Crystals with the zinc-blende structure: formation energy and lattice parameter a

For 9 crystals with the zinc-blende structure, formation energy and lattice parameter a were computed with PET-OMAD-S, using UPET 0.3.1, and are collected below.

```
crystal	formation energy (eV/atom)	a (Å)
NaS	-0.0210	6.2364
LuSe	-1.1811	6.1454
CdTe	-0.3798	6.4961
InSb	-0.0763	6.5170
MoN	-0.2184	4.6009
CdSe	-0.5654	6.0838
WC	0.5403	4.6645
CdS	-0.6331	5.8281
PdSi	-0.0142	5.3828
```

Across these crystals, formation energy and lattice parameter a do not follow each other in any evident way. Looking down the formation energy column, the values run from -1.1811 eV/atom for LuSe to 0.5403 eV/atom for WC.